## Computed minimum optical phonon frequency and density across crystals that contain tin

Below you'll find minimum optical phonon frequency and density of 18 crystals that contain tin, as calculated with PET-MAD-S 1.6 in UPET 0.3.1.

```
crystal              min. optical phonon at Γ (cm⁻¹)  density (g/cm³)
SiSnC (Cm)                                      74.9            4.925
PtSnSe4 (Imma)                                  61.2            6.763
BaCdSn2 (Amm2)                                  18.0            5.874
KAgSnF6 (F-43m)                                -77.3            3.790
Sn5Se4S (Immm)                                -105.6            5.815
SiGe2Sn (I-42d)                                 72.8            4.902
GeSnO4 (Cmmm)                                  136.9            6.614
Nb3GeSnC3 (Pm)                                  48.9            6.201
NiSn (NiAs type)                               134.8            8.685
ZnGeSn2P4 (I-4)                                 50.0            4.450
ZnSnSb2 (I-42d)                                 56.8            5.650
AuPdSn6Bi2 (P2)                                 32.5            9.120
Cd2SnPb2S5 (R3m)                                33.6            6.473
Ag3Pd3Sn2 (Pmm2)                                62.1           10.559
CuAu2Sn3 (P6_3/mmc)                             27.5           10.484
Ge5Sn7 (Cm)                                     35.2            5.471
CuAg2Sn (Pmn2_1)                                67.4            9.575
Au7Sn (Fm-3m)                                   47.1           16.883
```

There's no obvious connection between density and minimum optical phonon frequency in these numbers. Au7Sn has the highest density here (16.883 g/cm³), and KAgSnF6 the lowest (3.790 g/cm³).

In the table above, any negative phonon frequency should be read as an imaginary one. That tells you the structure is not stable as it stands.